Table lists 13 crystals that contain lutetium with band gaps, calculated with optB88-vdW in VASP 6.6.1. Crystal structures were relaxed with r2SCAN before these calculations. Mean atomic mass is not a calculated result. It follows from the formula.

```
crystal             mean atomic mass (u)  band gap (eV)
Lu2Si2O7 (C2/m)                     47.1           4.74
LaLuGa2O6 (I-42m)                   54.9           3.91
Lu2TaNbO8 (P2)                      62.6           3.53
LaLuSe3 (Pnma)                     110.2           1.77
Lu2Se3 (Immm)                      117.4           1.17
LaLuNb2S8 (I-4)                     63.0           0.96
Ba2LuTaO6 (P4/mmm)                  72.7           0.29
LuSi (Cmcm)                        101.5           0.00
LuRh3B2 (P6/mmm)                    84.2           0.00
LaLuRh6B4 (P6/mmm)                  81.2           0.00
LuYTl6 (P4/mmm)                    186.3           0.00
Lu4Zn2CuIr (R-3m)                  135.8           0.00
LuInPd (P-62m)                     132.1           0.00
```

Where the mean atomic mass is higher, the band gap is mostly smaller. Exception: Lu2Se3 has the higher mean atomic mass (117.4 u vs 81.2 u for LaLuRh6B4), but its band gap is larger (1.17 eV vs 0.00 eV). Lu2TaNbO8 and LaLuNb2S8 match closely in mean atomic mass (62.6 u vs 63.0 u) while differing in band gap (3.53 eV vs 0.96 eV).